# Crystals of space group Imm2 and their calculated shear modulus and formation energy

We list below the shear modulus and formation energy of 15 crystals of space group Imm2. None of these numbers is measured: all come from PBE calculations run in VASP 6.6.1.

| crystal | shear modulus (GPa) | formation energy (eV/atom) |
|---|---|---|
| TaNbP2 | 112.9 | -0.9847 |
| Nb2AsP | 100.7 | -0.8551 |
| Al2Ga3AsP4 | 47.5 | -0.4841 |
| Al3AsP2 | 44.6 | -0.5791 |
| Al4GaAs2P3 | 44.6 | -0.5317 |
| Al3SbP2 | 39.7 | -0.4308 |
| Ga3SbAsP | 37.5 | -0.2596 |
| Al3SbAsP | 37.1 | -0.3777 |
| Ga2InAs2P | 37.1 | -0.3165 |
| GaIn4As3P2 | 29.6 | -0.2465 |
| Al2In3Sb3As2 | 24.8 | -0.1783 |
| In3SbAsP | 24.0 | -0.1655 |
| GaIn2Sb3 | 21.8 | -0.1280 |
| Cd2HgTe3 | 12.8 | -0.3578 |
| Cs3Rb2Ca2As3 | 9.9 | -0.5281 |

- The shear modulus is highest for TaNbP2, at 112.9 GPa, and lowest for Cs3Rb2Ca2As3, at 9.9 GPa.
- The shear modulus and the formation energy tend to move in opposite directions: crystals with a higher shear modulus usually have a lower formation energy.
- One exception: Ga3SbAsP has a higher shear modulus than Cs3Rb2Ca2As3 (37.5 GPa against 9.9 GPa), while its formation energy is higher (-0.2596 eV/atom against -0.5281 eV/atom).
- The mean shear modulus is 50.5 GPa for the 11 crystals that contain phosphorus and 17.3 GPa for all the others.